## Point defects in crystals that contain selenium, change in volume per atom and distance to the site's neighbours from calculation

Listed are 8 point defects in crystals that contain selenium with their change in volume per atom and distance to the site's neighbours, as calculated with PET-OMat-S+D3(BJ) in UPET.

```
crystal    crystal structure                                         defect  change in volume (%)  mean distance to neighbours (Å)
HfSeS                   P3m1                                         20% As                  −1.2                             2.78
Sb2Te2Se                R-3m  25% P, +2% biaxial strain in the (0001) plane                  −5.5                             2.75
Ga2TeSe                 P3m1                     Cd-doped, cell of 32 atoms                   0.3                             2.72
WSe2                P6_3/mmc                     Lu-doped, cell of 24 atoms                   2.3                             2.66
Se                    P3_121                                       5.56% Cl                  −1.2                             2.64
TiSnSeS3                P3m1                     As-doped, cell of 24 atoms                  −1.2                             2.60
Mo2TeSe2S              P-3m1                     Cl-doped, cell of 36 atoms                  −0.4                             2.47
In4TeSe2S               P3m1                      N-doped, cell of 32 atoms                  −2.8                             2.17
```

No consistent connection between change in volume per atom and distance to the site's neighbours appears in the table. The largest change in volume per atom, 2.3 %, belongs to Lu-doped WSe2, the smallest, −5.5 %, to Sb2Te2Se with 25% P.